Elemental crystals: elastic constant C11, density of states near the Fermi level and Poisson's ratio

This entry covers 7 elemental crystals. Their elastic constant C11, density of states near the Fermi level and Poisson's ratio come from r2SCAN+D4 calculations run in VASP 6.6.1.

```
crystal	C11 (GPa)	DOS within 0.2 eV of the Fermi level (states/eV per atom)	Poisson's ratio
Ba (bcc)	13	1.21	0.2096
Ca (fcc)	24	1.15	0.2859
Bi (Pm-3m)	136	0.51	0.3287
Mg (fcc)	48	0.44	0.3197
Si (Pm-3m)	200	0.40	0.3643
As (Pm-3m)	190	0.39	0.2762
Al (fcc)	152	0.34	0.2844
```

In general, where the density of states near the Fermi level is higher, the elastic constant C11 is lower, with some exceptions. It does not hold for Si and Al. Here the crystal with the higher density of states near the Fermi level, Si (0.40 states/eV per atom against 0.34 states/eV per atom), is also the one whose elastic constant C11 is higher (200 GPa against 152 GPa). Looking at the elastic constant C11, Ba is at the low end of the table with 13 GPa and Si at the high end with 200 GPa.